The calculations used PBE as implemented in VASP. They were carried out for 11 crystals of three elements. The table gives the resulting maximum atomic spin moment and density.

<table>
<tr><th>crystal</th><th>max. spin moment of an atom (μB)</th><th>density (g/cm³)</th></tr>
<tr><td>Mg3FeB8 (Cmmm)</td><td>1.5</td><td>3.3</td></tr>
<tr><td>MnCrB8 (P2/m)</td><td>0.6</td><td>4.4</td></tr>
<tr><td>Co2SiO4 (spinel)</td><td>2.6</td><td>5.1</td></tr>
<tr><td>V3In3As8 (Pm)</td><td>0.5</td><td>5.3</td></tr>
<tr><td>Nb3VO8 (Cmmm)</td><td>2.0</td><td>5.4</td></tr>
<tr><td>MnRh2O4 (spinel)</td><td>4.3</td><td>6.6</td></tr>
<tr><td>CrPdO2 (C2/m)</td><td>2.6</td><td>7.0</td></tr>
<tr><td>GdGa2Fe (Cmmm)</td><td>6.8</td><td>7.7</td></tr>
<tr><td>Gd2SeO2 (P-3m1)</td><td>6.8</td><td>7.7</td></tr>
<tr><td>MnFe4Co3 (Cmmm)</td><td>2.6</td><td>8.2</td></tr>
<tr><td>Fe2Pd3Pt3 (P-4m2)</td><td>3.3</td><td>14.3</td></tr>
</table>

- No crystal in the table exceeds the density of Fe2Pd3Pt3, which is 14.3 g/cm³. None falls below that of Mg3FeB8, which is 3.3 g/cm³.
- Where the maximum atomic spin moment is larger, the density is mostly higher too.
- MnRh2O4 does not fit this pattern when set beside MnFe4Co3. Its maximum atomic spin moment is larger, 4.3 μB against 2.6 μB. Its density is lower, 6.6 g/cm³ against 8.2 g/cm³.
- GdGa2Fe and Fe2Pd3Pt3 likewise contradict the tendency. Of the two, GdGa2Fe has the larger maximum atomic spin moment (6.8 μB versus 3.3 μB). The density of GdGa2Fe (7.7 g/cm³) is still lower than that of Fe2Pd3Pt3 (14.3 g/cm³).